Minimum direct gap, electronic permittivity and lattice parameter a across crystals of space group P4/nmm, computed values

For 6 crystals of space group P4/nmm we computed the minimum direct gap, electronic permittivity and lattice parameter a with LDA in Quantum ESPRESSO 7.5, and the results are collected in the table.

```
crystal  minimum direct gap (eV)  electronic relative permittivity  a (Å)
YClO                         4.7                             4.506   3.83
LaClO                        3.8                             4.536   4.04
CaClF                        5.3                             3.255   3.78
BaHI                         2.2                             5.007   4.62
LiHO                         4.2                             2.470   3.43
KMgSb                        1.3                             7.821   4.70
```

In the minimum direct gap column the two ends are CaClF and KMgSb: CaClF has the largest minimum direct gap with 5.3 eV, and KMgSb the smallest minimum direct gap with 1.3 eV. The electronic permittivity and the minimum direct gap broadly run against each other here. Where the electronic permittivity is higher, the minimum direct gap is mostly smaller.

Compare YClO with LiHO. Although YClO has a higher electronic permittivity (4.506 versus 2.470), its minimum direct gap is larger (4.7 eV versus 4.2 eV). If we split the table into the 3 crystals that contain chlorine and the rest, the mean minimum direct gap comes out at 4.6 eV and 2.6 eV respectively.